**Crystals of space group P2_1/m that contain chlorine: calculated lattice parameter b and band gap**

The table below lists 9 crystals of space group P2_1/m that contain chlorine together with their lattice parameter b and band gap, all of which were calculated with PBE+D3(BJ) in VASP.

\begin{tabular}{lrr}
\hline
crystal & b (Å) & band gap (eV) \\
\hline
HgSCl & 4.7775 & 0.000 \\
ZnSCl & 4.6208 & 0.000 \\
CdBiClO2 & 4.1984 & 2.963 \\
CaMgCd2Cl8 & 3.8459 & 3.807 \\
ZnSeCl & 5.0978 & 0.000 \\
BiSbSe2Cl2 & 3.9789 & 1.390 \\
HfTiN2Cl2 & 3.3739 & 1.097 \\
Bi2BrClO2 & 3.9211 & 2.337 \\
CdSCl & 4.7232 & 0.000 \\
\hline
\end{tabular}

On the whole, the lattice parameter b and the band gap move in opposite directions: where the lattice parameter b is larger, the band gap is mostly smaller, with some exceptions. Compare CdBiClO2 with HfTiN2Cl2: CdBiClO2 has the larger lattice parameter b, 4.1984 Å against 3.3739 Å, while its band gap of 2.963 eV is larger than the 1.097 eV of HfTiN2Cl2.